### Table of lattice parameter a and density of states near the Fermi level for crystals of space group P-3m1

For 13 crystals of space group P-3m1 we computed the lattice parameter a and density of states near the Fermi level at the LAK level in VASP 6.6.1. The results are given in the following table.

```
crystal    a (Å)  DOS within 0.2 eV of the Fermi level (states/eV per atom)
CaAl2Ge2  4.2012                                                       0.04
Al3Pt2    4.2244                                                       0.16
Ga3Pt2    4.2710                                                       0.21
Al3Cu2    4.1366                                                       0.22
YAl2Ge2   4.2841                                                       0.30
Ta2VC3    3.1265                                                       0.40
VMo3N4    2.8592                                                       0.42
Nb2CN     3.0547                                                       0.43
CrMoC2    2.8565                                                       0.44
CrWMo2N4  2.8487                                                       0.46
VMoC2     2.9387                                                       0.77
CrRe2     2.7338                                                       0.91
Cu2Pt3    4.1956                                                       1.29
```

Broadly speaking, the crystals whose density of states near the Fermi level is higher are the ones whose lattice parameter a is smaller. The trend does not hold for Cu2Pt3 and VMo3N4. The density of states near the Fermi level is 1.29 states/eV per atom for Cu2Pt3 and 0.42 states/eV per atom for VMo3N4, while the lattice parameter a is 4.1956 Å for Cu2Pt3, which is larger than the 2.8592 Å of VMo3N4.